## Crystals that contain palladium: calculated degree of spin polarisation near the Fermi level and maximum atomic spin moment

Calculated values of the degree of spin polarisation near the Fermi level and maximum atomic spin moment are reported here for 9 crystals that contain palladium. All calculations were carried out in FLEUR at the PBEsol level. All calculations were performed on structures previously relaxed with PBE.

```json
[
  {"crystal": "FePd", "structure": "R-3m", "degree of spin polarisation (%)": 69, "max. spin moment of an atom (μB)": 3.0},
  {"crystal": "Co4Pd", "structure": "Immm", "degree of spin polarisation (%)": 73, "max. spin moment of an atom (μB)": 1.8},
  {"crystal": "Co3Pd2", "structure": "R-3m", "degree of spin polarisation (%)": 69, "max. spin moment of an atom (μB)": 2.0},
  {"crystal": "Mn6FePd", "structure": "Pm-3", "degree of spin polarisation (%)": 11, "max. spin moment of an atom (μB)": 1.2},
  {"crystal": "CoNi2Pd", "structure": "R3m", "degree of spin polarisation (%)": 73, "max. spin moment of an atom (μB)": 1.9},
  {"crystal": "SmZn2Pd2", "structure": "I4/mmm", "degree of spin polarisation (%)": 86, "max. spin moment of an atom (μB)": 5.6},
  {"crystal": "Fe2Co2NiPd", "structure": "P4/mmm", "degree of spin polarisation (%)": 68, "max. spin moment of an atom (μB)": 2.8},
  {"crystal": "NiPd", "structure": "P3m1", "degree of spin polarisation (%)": 73, "max. spin moment of an atom (μB)": 0.9},
  {"crystal": "Fe2Pd", "structure": "Fmmm", "degree of spin polarisation (%)": 61, "max. spin moment of an atom (μB)": 2.8}
]
```

The lowest degree of spin polarisation near the Fermi level was calculated for Mn6FePd and the highest for SmZn2Pd2, with values of 11 % and 86 % respectively. In this set, the degree of spin polarisation near the Fermi level and the maximum atomic spin moment appear to be unrelated.